Crystals of four elements and their calculated formation energy, volume per atom and net spin moment per atom outside the frozen 4f shells

For 6 crystals of four elements, the formation energy, volume per atom and net spin moment per atom outside the frozen 4f shells were calculated with PBE, using VASP, and are collected in the table that follows. The mean atomic mass in the table is not a result of the calculations. It follows directly from the chemical formula. With PBE, calculated volumes generally exceed measured ones by a small amount, so that densities come out slightly too low.

```
crystal	mean atomic mass (u)	formation energy (eV/atom)	volume per atom (Å³)	net moment per atom, without frozen 4f (μB)
LaPrNi2Ge4 (Immm)	86	-0.703	19.29	0.00
BaPr2FeTe5 (I4/mcm)	124	-1.381	32.52	0.44
Tb10Mn6AlIn3 (R3)	115	0.008	24.23	0.75
PrNdNi12As7 (P-6)	72	-0.525	14.20	0.00
DyMn2CoSi2 (Cmmm)	65	-0.531	14.55	0.73
Tm2Mn3Zn3Sn3 (Amm2)	96	-0.084	20.17	0.00
```

Among these crystals, Tb10Mn6AlIn3 has the highest formation energy and BaPr2FeTe5 the lowest. In this table, the formation energy and the net spin moment per atom outside the frozen 4f shells show no clear relation to each other.